**Computed densities of states near the Fermi level for a set of crystals that contain germanium**

Values of densities of states near the Fermi level are given for 8 crystals that contain germanium. They were obtained from WC calculations run in FLEUR MaX-R8.1. The geometries were taken from a prior relaxation with rev-vdW-DF2. The mean atomic mass is not a calculated result. It follows from the chemical formula. These results do not establish that every crystal listed can be made. Some of the crystals exist only on paper.

| crystal | structure | mean atomic mass (u) | DOS within 0.2 eV of the Fermi level (states/eV per atom) |
|---|---|---|---|
| GaGe2SbTe5 | P3m1 | 108.30 | 0.30 |
| Ga2Ge2Se5 | P-3m1 | 75.51 | 0.19 |
| GeSn4C3 | R3m | 72.94 | 0.22 |
| Ga2Ge2Te5 | P-3m1 | 102.52 | 0.39 |
| Ga2Ge2S5 | P-3m1 | 49.45 | 0.10 |
| MgGe2SnTe5 | P3m1 | 102.92 | 0.62 |
| Si3Ge2SnC2 | P3m1 | 46.53 | 0.20 |
| Si3Ge2PbC2 | P3m1 | 57.59 | 0.19 |

No crystal in the table exceeds MgGe2SnTe5 in density of states near the Fermi level (0.62 states/eV per atom), and none falls below Ga2Ge2S5 (0.10 states/eV per atom). Crystals with a higher mean atomic mass tend to have a higher density of states near the Fermi level. Counter to this, Ga2Ge2Se5 combines a higher mean atomic mass than Si3Ge2SnC2 (75.51 u against 46.53 u) with a lower density of states near the Fermi level (0.19 states/eV per atom against 0.20 states/eV per atom). Ga2Ge2Te5 and MgGe2SnTe5 have almost the same mean atomic mass (102.52 u and 102.92 u) but clearly different density of states near the Fermi level (0.39 states/eV per atom and 0.62 states/eV per atom).